This table contains 10 crystals of space group I-42d that contain nitrogen. For each, the elastic constant C33, lattice parameter c and linear thermal expansion coefficient at 300 K were calculated with PET-OMAD-S in UPET.

```
crystal  C33 (GPa)  c (Å)  linear thermal expansion at 300 K (×10⁻⁶/K)
CuPN2        337.5   7.76                                         7.07
LiPN2        208.1   7.24                                         6.20
NaPN2        161.6   6.99                                         5.42
GaInN2       201.2   9.37                                         4.16
MgGeN2       172.4   8.55                                         4.16
InBN2        237.9   7.53                                         3.73
GaAlN2       275.2   8.89                                         3.53
TiAlN2       251.7   8.91                                         3.26
ScInN2       170.2   9.85                                         3.21
InAlN2       213.4   9.22                                         2.94
```

As a tendency, the crystals with the larger linear thermal expansion coefficients at 300 K have the smaller lattice parameters c. The tendency does not hold for GaInN2 compared with GaAlN2. Although the linear thermal expansion coefficient at 300 K of GaInN2 is larger, at 4.16 ×10⁻⁶/K against 3.53 ×10⁻⁶/K, its lattice parameter c of 9.37 Å is larger than the 8.89 Å of GaAlN2. A mean linear thermal expansion coefficient at 300 K of 6.23 ×10⁻⁶/K is found for the 3 crystals that contain phosphorus, compared with 3.57 ×10⁻⁶/K for the rest. The linear thermal expansion coefficient at 300 K ranges from 2.94 ×10⁻⁶/K for InAlN2 to 7.07 ×10⁻⁶/K for CuPN2.